Calculated band gaps of crystals of three elements

With G0W0@PBE in ABINIT 10.8.3, the band gaps were calculated for 10 crystals of three elements. The table collects the results. Before these calculations, the crystal structures had been relaxed with PBEsol. Of the listed quantities, only the mean atomic mass is not a calculated result, since the formula fixes it.

\begin{tabular}{lrr}
\hline
crystal & band gap (eV) & mean atomic mass (u) \\
\hline
TaInO4 (P-4m2) & 4.11 & 59.96 \\
AlBAs2 (P-4m2) & 1.28 & 46.91 \\
Al2InN3 (P-3m1) & 3.52 & 35.13 \\
Mg2AsI (P3m1) & 1.70 & 62.61 \\
Mg3Te2S (P3m1) & 2.88 & 60.03 \\
RbKTe (half-Heusler) & 3.60 & 84.06 \\
CsSrH3 (cubic perovskite) & 4.88 & 44.71 \\
GaAlP2 (P-4m2) & 2.27 & 39.66 \\
KNa2As (Heusler) & 1.17 & 40.00 \\
Na3BrCl2 (P-6m2) & 6.49 & 36.63 \\
\hline
\end{tabular}

As far as this table goes, band gap does not follow mean atomic mass in any clear way. The largest band gap in the table belongs to Na3BrCl2, at 6.49 eV, and the smallest to KNa2As, at 1.17 eV.